## Calculated defect formation energy and maximum gap near the Fermi level of point defects in crystals that contain tungsten

This table gives calculated defect formation energy and maximum gap near the Fermi level for 16 point defects in crystals that contain tungsten. The method is r2SCAN+D3(BJ), and the calculations were done in VASP.

```
crystal	crystal structure	defect	defect formation energy (eV)	max. gap near the Fermi level (eV)
WMoTeS3	P3m1	S-on-Te antisite, cell of 24 atoms	-1.62	0.6
WMoSeS3	P3m1	S-on-Se antisite, cell of 24 atoms	-0.53	1.0
WMo3S8	Pmm2	W-on-Mo antisite (site 2 of 3), cell of 24 atoms	0.20	1.0
WMo3Se8	P-6m2	W-on-Mo antisite (site 1 of 2), cell of 48 atoms	0.40	1.0
WMoSe4	Pmmn	W-on-Mo antisite, cell of 24 atoms	0.42	1.0
W2Mo2Se3S5	P3m1	Se-on-S antisite (site 3 of 5), cell of 36 atoms	0.51	0.9
WMoS4	P-6m2	O interstitial, cell of 25 atoms	1.69	0.8
W2SeS3	P-3m1	Se vacancy, cell of 35 atoms	2.77	0.4
W2Se3S	P-6m2	Se vacancy (site 1 of 3), cell of 35 atoms	3.08	0.6
W2Mo2Se7S	P3m1	Se vacancy (site 4 of 7), cell of 35 atoms	3.19	0.7
W3MoSe7S	P3m1	Se vacancy (site 2 of 7), cell of 35 atoms	3.19	0.6
W3MoS8	Pmm2	S vacancy (site 3 of 4), cell of 23 atoms	3.53	0.5
WSeS	Pm	S vacancy (site 1 of 4), cell of 23 atoms	3.84	0.4
W2TeSe2S	P3m1	Se-on-W antisite (next to 3 S and 3 Se), cell of 24 atoms	5.05	0.4
WMo3Se2S6	Pmm2	S-on-Mo antisite (next to 2 S and 4 Se), cell of 24 atoms	5.93	0.4
WMoSe2S2	Cm	W vacancy, cell of 35 atoms	6.24	0.5
```

The W vacancy in WMoSe2S2 has the highest defect formation energy in the table, 6.24 eV. The lowest defect formation energy belongs to the S-on-Te antisite in WMoTeS3, at −1.62 eV. Crystals with a higher defect formation energy tend to have a smaller maximum gap near the Fermi level. Compare the W-on-Mo antisite in WMoSe4 with the S-on-Te antisite in WMoTeS3. With 0.42 eV against −1.62 eV, the W-on-Mo antisite in WMoSe4 has the higher defect formation energy. Its maximum gap near the Fermi level, however, is larger, at 1.0 eV against 0.6 eV. Likewise, the S vacancy in W3MoS8 has a higher defect formation energy than the Se vacancy in W2SeS3 (3.53 eV against 2.77 eV), while its maximum gap near the Fermi level is larger (0.5 eV against 0.4 eV). These energies are for neutral defects. The pure elements serve as the source and sink of atoms.